The table below contains 19 crystals that contain platinum, together with their net spin moments per atom as calculated in VASP with revTPSS. All calculations use crystal structures that had previously been relaxed with PBE. Unlike the other columns, the mean atomic mass is not calculated but taken from the formula. Calculations of this sort leave open whether all these crystals can be made. Some of them have so far existed only on paper.

<table>
<tr><th>crystal</th><th>mean atomic mass (u)</th><th>net moment per atom (μB)</th></tr>
<tr><td>NiCu3Pt2 (P-3m1)</td><td>106.6</td><td>0.16</td></tr>
<tr><td>Al2CoPt (P4/mmm)</td><td>77.0</td><td>0.20</td></tr>
<tr><td>VNiPt2Si2 (Pmc2_1)</td><td>92.7</td><td>0.31</td></tr>
<tr><td>Ni9PdPt2 (P4/mmm)</td><td>85.4</td><td>0.61</td></tr>
<tr><td>CoNiPt2 (Pmmm)</td><td>126.9</td><td>0.86</td></tr>
<tr><td>Co2Ni2PdPt3 (Pmm2)</td><td>115.9</td><td>0.88</td></tr>
<tr><td>MnCoPd3Pt3 (P-4m2)</td><td>127.3</td><td>0.95</td></tr>
<tr><td>Fe2Ni3Pt3 (Cmmm)</td><td>109.1</td><td>1.24</td></tr>
<tr><td>Fe2NiPt3 (P2/m)</td><td>125.9</td><td>1.34</td></tr>
<tr><td>Co9PdPt2 (P4/mmm)</td><td>85.6</td><td>1.46</td></tr>
<tr><td>Mn2Co3Pt3 (P-4m2)</td><td>109.0</td><td>1.60</td></tr>
<tr><td>FePt (WC type)</td><td>125.5</td><td>1.60</td></tr>
<tr><td>FePt (R-3m)</td><td>125.5</td><td>1.65</td></tr>
<tr><td>FeCoPt (I4mm)</td><td>103.3</td><td>1.65</td></tr>
<tr><td>MnFe3Pt4 (I4/mmm)</td><td>125.3</td><td>1.76</td></tr>
<tr><td>Fe3Co2Pt (P2/m)</td><td>80.1</td><td>2.02</td></tr>
<tr><td>Fe5Pt3 (Im-3m)</td><td>108.1</td><td>2.02</td></tr>
<tr><td>Fe9PdPt2 (P4/mmm)</td><td>83.3</td><td>2.14</td></tr>
<tr><td>MnFe2Pt (Pmm2)</td><td>90.4</td><td>2.36</td></tr>
</table>

The largest net spin moment per atom in the table belongs to MnFe2Pt, at 2.36 μB, and the smallest to NiCu3Pt2, at 0.16 μB. In this set of crystals, the mean atomic mass does not follow the net spin moment per atom in any recognizable way. Averaged over the 10 crystals that contain iron, the net spin moment per atom is 1.78 μB. For the remaining crystals the mean is 0.78 μB.